# Distance to the site's neighbours and change in volume per atom for a set of point defects in crystals that contain indium

Calculations with SIESTA 5.4.2 at the LDA level furnish the distance to the site's neighbours and change in volume per atom of the 9 point defects in crystals that contain indium collected in the following table.

| crystal | crystal structure | defect | mean distance to neighbours (Å) | change in volume (%) |
|---|---|---|---|---|
| Ga2In4Sb3P3 | Pmm2 | 12.5% Cd | 2.724 | −0.8 |
| GaIn2N3 | P3m1 | 25% Pb | 2.277 | 4.2 |
| InAs | zinc blende | Ag-doped, cell of 32 atoms | 2.514 | −1.0 |
| GaInSbP | P3m1 | 25% Si | 2.453 | −0.9 |
| GaIn7Se8 | Pm | 12.5% P | 2.482 | −0.8 |
| GaInP2 | P-4m2 | 12.5% Si | 2.292 | 0.1 |
| Al2In2Sb3P | P3m1 | 12.5% Cd | 2.713 | 0.5 |
| In5SbP4 | I-4m2 | 25% S | 2.609 | 2.7 |
| In4Ag3 | Amm2 | 12.5% Cd | 3.006 | −0.7 |

One looks in vain here for a systematic link between the change in volume per atom and the distance to the site's neighbours.